# Crystals that contain tin and their calculated Debye temperature, formation energy, bulk modulus and elastic constant C11

For 13 crystals that contain tin we calculated the Debye temperature, formation energy, bulk modulus and elastic constant C11 with SevenNet-0, using SevenNet, and the results are collected in the table below.

| crystal | elastic Debye temperature (K) | formation energy (eV/atom) | bulk modulus (GPa) | C11 (GPa) |
|---|---|---|---|---|
| Mg2SnF6 (P-62m) | 339 | -2.9554 | 57.7 | 95 |
| Li2SnF6 (P-31m) | 425 | -2.7206 | 56.4 | 95 |
| HfSnO3 (cubic perovskite) | 419 | -2.4647 | 170.9 | 319 |
| ZrSiGeSnO8 (I-4m2) | 574 | -2.3163 | 187.0 | 324 |
| KLaSn2O6 (P4/mmm) | 479 | -2.1377 | 138.2 | 245 |
| CaSn2PbO6 (P4/mmm) | 467 | -1.7574 | 152.1 | 285 |
| Hg2SnF6 (P-31m) | 150 | -1.6499 | 20.3 | 31 |
| Li2ZnSnS4 (I-4) | 278 | -0.9059 | 36.0 | 48 |
| SnPb2Se3 (P-3m1) | 172 | -0.5280 | 42.2 | 67 |
| Ni2AuSn3 (P6_3/mmc) | 194 | -0.2674 | 95.2 | 112 |
| V6SiSn (Pm-3) | 391 | -0.2454 | 164.9 | 231 |
| Mg6CdSn (P4/mmm) | 167 | -0.0896 | 38.9 | 52 |
| SiGe4SnN8 (R3m) | 655 | -0.0521 | 215.8 | 391 |

There is a general tendency for the elastic constant C11 to be higher where the Debye temperature is higher. Li2SnF6 and V6SiSn go against this tendency: with a Debye temperature of 425 K, Li2SnF6 exceeds V6SiSn (391 K) in this respect, yet its elastic constant C11, 95 GPa, is lower than that of V6SiSn, 231 GPa. KLaSn2O6 and HfSnO3 also go against the tendency: KLaSn2O6 has the higher Debye temperature (479 K against 419 K), yet its elastic constant C11 is lower than that of HfSnO3 (245 GPa against 319 GPa). A similar Debye temperature, 425 K for Li2SnF6 and 419 K for HfSnO3, does not mean a similar elastic constant C11 here: the values are 95 GPa and 319 GPa.